Below are 7 crystals that contain gallium. Their minimum direct gaps come from PBE+D3 calculations run in GPAW. These values rest on structures relaxed earlier with r2SCAN. The column for mean atomic mass is taken from the formula alone.

```
crystal      structure  minimum direct gap (eV)  mean atomic mass (u)
GaPO4              I-4                    5.166                    27
AlGaS3            C2/m                    1.593                    39
AgGaS2           I-42d                    1.081                    60
Al2GaSb2As        Imm2                    0.578                    74
AlGa2In2As5         Cm                    0.253                    77
GaAlSb2         Pmc2_1                    0.524                    85
GaInAg2Se4         I-4                    0.187                    90
```

The largest minimum direct gap in the set belongs to GaPO4 at 5.166 eV, the smallest to GaInAg2Se4 at 0.187 eV. Crystals with a higher mean atomic mass mostly have a smaller minimum direct gap, though not in every case. One case against the tendency: GaAlSb2 has a mean atomic mass of 85 u and AlGa2In2As5 one of 77 u, but the minimum direct gap of GaAlSb2 (0.524 eV) is larger than that of AlGa2In2As5 (0.253 eV).